# Point defects in crystals that contain germanium: defect formation energy, outward shift of the neighbours and maximum shift of a host atom

Each row holds one of 8 point defects in crystals that contain germanium, with its defect formation energy, outward shift of the neighbours and maximum shift of a host atom as calculated by PBEsol in GPAW.

```
crystal   crystal structure                                                defect  defect formation energy (eV)  mean outward shift of neighbours (Å)  max. shift of a host atom (Å)
SiGe                   C2/m  Si vacancy (next to 3 Ge and 1 Si), cell of 31 atoms                           2.8                                 -0.48                          1.106
Si3Ge                    R3            Si vacancy (site 3 of 5), cell of 23 atoms                           3.4                                 -0.37                          0.441
Si3Ge5                 Pmm2  Ge vacancy (next to 1 Ge and 3 Si), cell of 31 atoms                           3.4                                 -0.29                          0.425
Si2Ge                  P3m1            Si vacancy (site 3 of 8), cell of 35 atoms                           2.5                                 -0.37                          0.400
GeBi2Te4                  –     Bi vacancy (site 2 of 2), sheet, cell of 27 atoms                           2.1                                 -0.16                          0.313
Si4Ge5Sn               Imm2     Sn-on-Si antisite (site 1 of 4), cell of 30 atoms                           0.2                                  0.17                          0.183
Si5Ge3                 Pmm2     Si-on-Ge antisite (site 2 of 3), cell of 32 atoms                           0.0                                 -0.04                          0.039
Si2GeSn               P-4m2                   Ge-on-Si antisite, cell of 32 atoms                          -0.1                                  0.04                          0.038
```

The defect formation energy and the maximum shift of a host atom tend to rise together: a higher defect formation energy usually comes with a larger maximum shift of a host atom. Compare the Ge vacancy in Si3Ge5 with the Si vacancy in SiGe: the Ge vacancy in Si3Ge5 has a higher defect formation energy (3.4 eV against 2.8 eV), and still its maximum shift of a host atom is smaller (0.425 Å against 1.106 Å). All defects are neutral. Their energies assume that atoms are exchanged with the pure elements.